**Computed Debye temperature, elastic constant C44 and formation energy for crystals that contain hafnium**

This table lists the Debye temperature, elastic constant C44 and formation energy of 7 crystals that contain hafnium, calculated with PET-OMAD-S in UPET 0.3.1.

| crystal | elastic Debye temperature (K) | C44 (GPa) | formation energy (eV/atom) |
|---|---|---|---|
| HfTaWN3 (P3m1) | 402 | 187.3 | -0.98 |
| Hf4AlN3 (P6_3/mmc) | 426 | 132.2 | -1.56 |
| HfSnSe4 (I-4) | 121 | 12.0 | -0.57 |
| HfV3C4 (Pm-3m) | 704 | 140.3 | -0.52 |
| Hf4C3N (Pm-3m) | 519 | 143.7 | -1.31 |
| MgHfAs2 (R-3m) | 290 | 43.5 | -0.80 |
| HfMoN (I-4m2) | 400 | 94.1 | -0.91 |

On the whole, a higher elastic constant C44 goes along with a higher Debye temperature in this table. HfTaWN3 and HfV3C4 go against the trend. With 187.3 GPa against 140.3 GPa, HfTaWN3 has the higher elastic constant C44, yet its Debye temperature of 402 K is lower than the 704 K of HfV3C4. HfV3C4 comes out on top for Debye temperature with 704 K, while HfSnSe4 sits at the bottom with 121 K.